**Crystals that contain bismuth: bulk modulus, minimum optical phonon frequency, formation energy and Young's modulus**

The table holds calculated bulk modulus, minimum optical phonon frequency, formation energy and Young's modulus for 11 crystals that contain bismuth. All runs used MACE-MPA-0+D3(BJ) in MACE 0.3.16.

```json
[
  {"crystal": "BiSb3Te6", "structure": "Pm", "bulk modulus (GPa)": 37.57, "min. optical phonon at Γ (cm⁻¹)": 46.19, "formation energy (eV/atom)": -0.1698, "Young's modulus (GPa)": 45.80},
  {"crystal": "BiSbTe2Se", "structure": "Pm", "bulk modulus (GPa)": 34.09, "min. optical phonon at Γ (cm⁻¹)": 40.31, "formation energy (eV/atom)": -0.2520, "Young's modulus (GPa)": 42.70},
  {"crystal": "In3BiTe5Se", "structure": "Cm", "bulk modulus (GPa)": 36.73, "min. optical phonon at Γ (cm⁻¹)": 19.95, "formation energy (eV/atom)": -0.2552, "Young's modulus (GPa)": 33.79},
  {"crystal": "BiSbTe2Se", "structure": "C2/m", "bulk modulus (GPa)": 33.70, "min. optical phonon at Γ (cm⁻¹)": 42.38, "formation energy (eV/atom)": -0.2706, "Young's modulus (GPa)": 45.51},
  {"crystal": "Bi3SbTe4Se2", "structure": "Pm", "bulk modulus (GPa)": 35.66, "min. optical phonon at Γ (cm⁻¹)": 42.07, "formation energy (eV/atom)": -0.2834, "Young's modulus (GPa)": 45.16},
  {"crystal": "Bi4Se3S3", "structure": "C2/m", "bulk modulus (GPa)": 35.34, "min. optical phonon at Γ (cm⁻¹)": 42.80, "formation energy (eV/atom)": -0.4663, "Young's modulus (GPa)": 43.13},
  {"crystal": "Bi4PClO4", "structure": "C2/m", "bulk modulus (GPa)": 57.07, "min. optical phonon at Γ (cm⁻¹)": -34.17, "formation energy (eV/atom)": -1.1010, "Young's modulus (GPa)": 62.26},
  {"crystal": "Bi2IBrO2", "structure": "P4mm", "bulk modulus (GPa)": 28.97, "min. optical phonon at Γ (cm⁻¹)": 48.70, "formation energy (eV/atom)": -1.3791, "Young's modulus (GPa)": 54.43},
  {"crystal": "Na2BiSbO4", "structure": "C2", "bulk modulus (GPa)": 47.93, "min. optical phonon at Γ (cm⁻¹)": 89.95, "formation energy (eV/atom)": -1.6681, "Young's modulus (GPa)": 69.03},
  {"crystal": "ScBiTeO2", "structure": "I4mm", "bulk modulus (GPa)": 92.08, "min. optical phonon at Γ (cm⁻¹)": 66.59, "formation energy (eV/atom)": -1.9911, "Young's modulus (GPa)": 97.90},
  {"crystal": "LiHf2BiO6", "structure": "C2/m", "bulk modulus (GPa)": 33.20, "min. optical phonon at Γ (cm⁻¹)": -36.20, "formation energy (eV/atom)": -2.7478, "Young's modulus (GPa)": 58.64}
]
```

I see a tendency for a higher formation energy to go with a lower Young's modulus. It is not without exceptions. I note an exception in BiSb3Te6 and Bi4Se3S3. The formation energy is -0.1698 eV/atom for BiSb3Te6 and -0.4663 eV/atom for Bi4Se3S3, and the Young's modulus is 45.80 GPa and 43.13 GPa, so the Young's modulus of BiSb3Te6 is higher. I list imaginary phonon frequencies as negative values. Any negative entry therefore means the structure is not stable as given.